The table below holds the defect formation energy and maximum shift of a host atom for 6 point defects in crystals that contain oxygen. All values are computed with vdW-DF-C09 in SIESTA.

\begin{tabular}{lrrrr}
\hline
crystal & crystal structure & defect & defect formation energy (eV) & max. shift of a host atom (Å) \\
\hline
Si3SnO8 & Cmmm & O vacancy (next to 1 O, 2 Si and 1 Sn), cell of 23 atoms & 3.756 & 0.8 \\
TaNbO5 & Pm & Ta vacancy, cell of 27 atoms & 16.935 & 0.6 \\
AlInO3 & R32 & In vacancy, cell of 39 atoms & 7.488 & 0.5 \\
GeSn3O8 & Pmmm & H interstitial, cell of 25 atoms & -0.447 & 0.4 \\
Sr2Pb2SO3 & Fmm2 & O vacancy (site 1 of 2), cell of 31 atoms & 3.658 & 0.4 \\
Ta2O5 & Cmmm & O vacancy (site 3 of 3), cell of 27 atoms & 2.509 & 0.2 \\
\hline
\end{tabular}

Crystals with a higher defect formation energy mostly have a larger maximum shift of a host atom as well. Compare the Ta vacancy in TaNbO5 with the O vacancy in Si3SnO8. With 16.935 eV against 3.756 eV, the Ta vacancy in TaNbO5 has a higher defect formation energy, yet its maximum shift of a host atom of 0.6 Å is smaller than the 0.8 Å of the O vacancy in Si3SnO8. I find the highest defect formation energy for the Ta vacancy in TaNbO5 (16.935 eV) and the lowest defect formation energy for the H interstitial in GeSn3O8 (-0.447 eV).

Defect energies in this data set refer to neutral defects, with atoms exchanged with the pure elements.